Formation energy and elastic constant C44 of crystals of space group P-4m2

Calculated with PET-OMat-S in UPET 0.3.1: formation energy and elastic constant C44 of 10 crystals of space group P-4m2.

```
crystal	formation energy (eV/atom)	C44 (GPa)
MnHgTe2	-0.1409	16.78
HgCdTe2	-0.3066	19.43
Fe2CuAuAs2	0.1933	20.57
AlAgTe2	-0.3440	21.08
In2SbAs	-0.1577	28.08
Ta2AgSb3	0.0720	65.48
AlFeCu3Pd3	-0.2478	71.51
FeCoNi3Pt3	-0.1304	108.83
Fe2Co3Cu3	0.0954	109.60
GaAlN2	-0.9787	159.63
```

Across these crystals, formation energy does not follow elastic constant C44 in any clear way.